### Point defects in crystals that contain titanium: density of states near the Fermi level and substitution energy

The table below lists 14 point defects in crystals that contain titanium with their density of states near the Fermi level and substitution energy. All values were calculated with PBEsol in the unnamed plane-wave code.

| crystal | crystal structure | defect | DOS within 0.4 eV of the Fermi level (states/eV per atom) | substitution energy (eV) |
|---|---|---|---|---|
| TiTaNb2N4 | P3m1 | Bi-doped, cell of 32 atoms | 0.32 | 7.160 |
| TiIrO4 | Cmmm | Al-doped, cell of 24 atoms | 0.35 | -5.753 |
| HfTi3Si4 | Pm | Ta-doped, cell of 32 atoms | 0.38 | 0.574 |
| TiTaSi4 | Amm2 | Zr-doped, cell of 30 atoms | 0.40 | 0.006 |
| Ti4O5 | I4/m | Cd-doped, cell of 36 atoms | 0.41 | 4.663 |
| TiVGe4 | F222 | Nb-doped, cell of 36 atoms | 0.45 | -0.560 |
| TiWSiGe | Pmm2 | Ta-doped, cell of 32 atoms | 0.48 | -0.463 |
| Ti2InN | P6_3/mmc | Hf-doped, cell of 32 atoms | 0.52 | 0.336 |
| TiV3Al2C2 | P3m1 | Ge-doped, cell of 32 atoms | 0.52 | -0.088 |
| Ti3Se4 | P6_3/m | Te-doped, cell of 28 atoms | 0.56 | 0.854 |
| Ti2O3 | R-3c | Hf-doped, cell of 40 atoms | 0.58 | 0.089 |
| Ti5Se4 | I4/m | Zr-doped, cell of 27 atoms | 0.74 | 0.051 |
| Ti6Ni16Ge7 | Fm-3m | Mo-doped, cell of 29 atoms | 0.74 | 1.607 |
| TiPt3 | Cu3Au type | Al-doped, cell of 32 atoms | 0.90 | 0.302 |

The substitution energy ranges from -5.753 eV for Al-doped TiIrO4 up to 7.160 eV for Bi-doped TiTaNb2N4. Sorting by density of states near the Fermi level does not bring any clear order into substitution energy for this set. These are neutral defects. Atoms removed or added are exchanged with the pure elements, and the energies refer to that.